# Crystals of space group Pmm2 and their mean nearest-neighbour distance, maximum zone-centre phonon frequency without LO shift and minimum optical phonon frequency

I ran 14 crystals of space group Pmm2 through MACE 0.3.16 at the MACE-MPA-0 level. The table gives their mean nearest-neighbour distance, maximum zone-centre phonon frequency without LO shift and minimum optical phonon frequency.

| crystal | mean nearest-neighbour distance (Å) | max. phonon at Γ, no LO shift (cm⁻¹) | min. optical phonon at Γ (cm⁻¹) |
|---|---|---|---|
| CoNi6Pt | 2.4909 | 265.86 | 113 |
| RuWCN | 2.1338 | 495.48 | 34 |
| Al2CuAg | 2.6812 | 309.26 | 92 |
| ZrHf2CrN4 | 2.1862 | 534.43 | 85 |
| Ca2SnPbO6 | 2.1107 | 635.91 | -57 |
| HfFeCoNi | 2.5858 | 205.17 | 112 |
| CdCuSnO3 | 2.0144 | 554.22 | 29 |
| ZrHf2NbN4 | 2.2255 | 488.76 | 59 |
| KLaHf2O6 | 2.1921 | 761.02 | 43 |
| MgCdSnO3 | 2.0429 | 632.34 | 24 |
| SiGe7 | 2.4428 | 345.77 | 81 |
| TiNbCN | 2.2090 | 531.12 | 130 |
| Ta2S5 | 2.3486 | 389.60 | -80 |
| K2NbSbO6 | 2.1538 | 747.62 | -108 |

Mean nearest-neighbour distance and maximum zone-centre phonon frequency without LO shift tend to go opposite ways. Where the mean nearest-neighbour distance is larger, the maximum zone-centre phonon frequency without LO shift is usually lower. The trend breaks for KLaHf2O6 and CdCuSnO3. Their mean nearest-neighbour distances are 2.1921 Å and 2.0144 Å, their maximum zone-centre phonon frequencies without LO shift 761.02 cm⁻¹ and 554.22 cm⁻¹. So KLaHf2O6 has the larger mean nearest-neighbour distance but a higher maximum zone-centre phonon frequency without LO shift. There is a further exception in ZrHf2CrN4 and RuWCN. ZrHf2CrN4 has the larger mean nearest-neighbour distance (2.1862 Å against 2.1338 Å), but its maximum zone-centre phonon frequency without LO shift of 534.43 cm⁻¹ is higher than the 495.48 cm⁻¹ of RuWCN. CdCuSnO3 has the smallest mean nearest-neighbour distance here, 2.0144 Å. At the other end is Al2CuAg, with 2.6812 Å. RuWCN and K2NbSbO6 have nearly the same mean nearest-neighbour distance, 2.1338 Å and 2.1538 Å. Their maximum zone-centre phonon frequencies without LO shift differ clearly: 495.48 cm⁻¹ against 747.62 cm⁻¹.

About the phonon table: negative frequencies there are really imaginary frequencies. They show that this form of the structure is not stable. These calculations do not show whether all of these crystals can be made. Some exist only on paper.